## Point defects in crystals that contain tellurium: change in volume per atom and distance to the site's neighbours

Here you will find calculated values of the change in volume per atom and distance to the site's neighbours for 12 point defects in crystals that contain tellurium. The calculations were done with r2SCAN+SOC in the unnamed code.

\begin{tabular}{lrrrr}
\hline
crystal & crystal structure & defect & change in volume (\%) & mean distance to neighbours (Å) \\
\hline
GaInTe2 & I4/mcm & 25\% S & -5.0 & 2.2916 \\
Mo3Te4 & R-3 & P-doped, cell of 28 atoms & -1.2 & 2.4311 \\
AgInTe2 & P-4m2 & Si-doped, cell of 32 atoms & -0.9 & 2.6053 \\
GaCuTe2 & I-42d & Zn-doped, cell of 40 atoms & 1.6 & 2.6534 \\
ZnTe & zinc blende & 12.5\% Cd & 2.8 & 2.7774 \\
Cu2HgSiTe4 & I-42m & Sb-doped, cell of 40 atoms & 2.2 & 2.8655 \\
CdAg2GeTe2Se2 & C2 & Pb-doped, cell of 32 atoms & 2.3 & 3.0121 \\
PbTe & rock salt & Sc-doped, cell of 32 atoms & -1.4 & 3.0267 \\
Pb4TeSe3 & Cmmm & Bi-doped, cell of 32 atoms & 0.0 & 3.1846 \\
Sn3Te2S & P-3m1 & Bi-doped, cell of 24 atoms & 0.8 & 3.2194 \\
SnTe & rock salt & I-doped, cell of 32 atoms & 1.1 & 3.3238 \\
Ba2SiTe4 & P2\_1/m & La-doped, cell of 28 atoms & -2.2 & 3.3935 \\
\hline
\end{tabular}

There is no clear connection between the distance to the site's neighbours and the change in volume per atom among these crystals.